## Calculated density of states near the Fermi level and mean nearest-neighbour distance for films that contain silicon

In this exercise we look at 7 films that contain silicon. Their density of states near the Fermi level and mean nearest-neighbour distance were calculated with PBE, using Quantum ESPRESSO 7.5, and are listed in the table.

| crystal | crystal structure | film | DOS within 0.2 eV of the Fermi level (states/eV per atom) | mean nearest-neighbour distance (Å) |
|---|---|---|---|---|
| CoNiSi2(010) | Pmc2_1 | 5.8 Å | 0.8 | 2.2294 |
| Nb2SiC(110) | P4/mmm | 9.7 Å | 0.5 | 2.2860 |
| Co2NiSi6(101) | I4/mmm | 14.8 Å | 0.3 | 2.3015 |
| TiNiSiGe(100) | Pmn2_1 | 5.8 Å | 0.8 | 2.4484 |
| FeRu2Si(110) | Heusler | 8.3 Å | 0.9 | 2.5074 |
| ZrSi2(001) | Cmcm | 5.5 Å | 0.5 | 2.5421 |
| PdW2Si2Ge(010) | – | 8 Å, Pd at the surface | 0.6 | 2.6156 |

Comparing the mean nearest-neighbour distance with the density of states near the Fermi level does not reveal any clear pattern here. FeRu2Si(110) has the highest density of states near the Fermi level in the table, 0.9 states/eV per atom, and Co2NiSi6(101) the lowest, 0.3 states/eV per atom.